We computed the maximum gap near the Fermi level and defect formation energy of 10 point defects in crystals that contain cadmium with r2SCAN in VASP 6.6.1. The values are listed below.

| crystal | crystal structure | defect | max. gap near the Fermi level (eV) | defect formation energy (eV) |
|---|---|---|---|---|
| Cd2SeS | P3m1 | Cd vacancy (next to 3 S and 1 Se), cell of 35 atoms | 1.4 | 4.2 |
| BeCdGe2As4 | I-4 | Ge-on-As antisite, cell of 32 atoms | 0.3 | 1.1 |
| Cr2CdS4 | spinel | Cr-on-Cd antisite, cell of 28 atoms | 0.5 | 0.3 |
| Cd4Hg2SeS5 | P3m1 | Ne interstitial, cell of 37 atoms | 0.3 | 0.6 |
| ZnCdTe2 | R3m | Te vacancy (next to 1 Cd and 3 Zn), cell of 27 atoms | 1.6 | 2.9 |
| ZnCd2HgTe4 | P3m1 | Cd-on-Zn antisite, cell of 32 atoms | 0.6 | -0.1 |
| Cd5HgS6 | P3m1 | Cd vacancy (site 3 of 5), cell of 35 atoms | 1.1 | 4.4 |
| Mg2ZnCdO4 | Cm | Cd-on-Zn antisite (site 2 of 2), cell of 32 atoms | 1.9 | 0.9 |
| Zn5CdSe3S3 | P3m1 | S-on-Se antisite (next to 3 Cd and 1 Zn), cell of 36 atoms | 1.6 | -0.3 |
| Zn3CdHg3Te7 | R3m | Zn-on-Hg antisite (site 2 of 3), cell of 42 atoms | 0.4 | -0.8 |

We find no clear connection between the maximum gap near the Fermi level and the defect formation energy for these crystals. For the 4 crystals that contain mercury, the mean maximum gap near the Fermi level comes to 0.6 eV. The other crystals give a mean of 1.2 eV.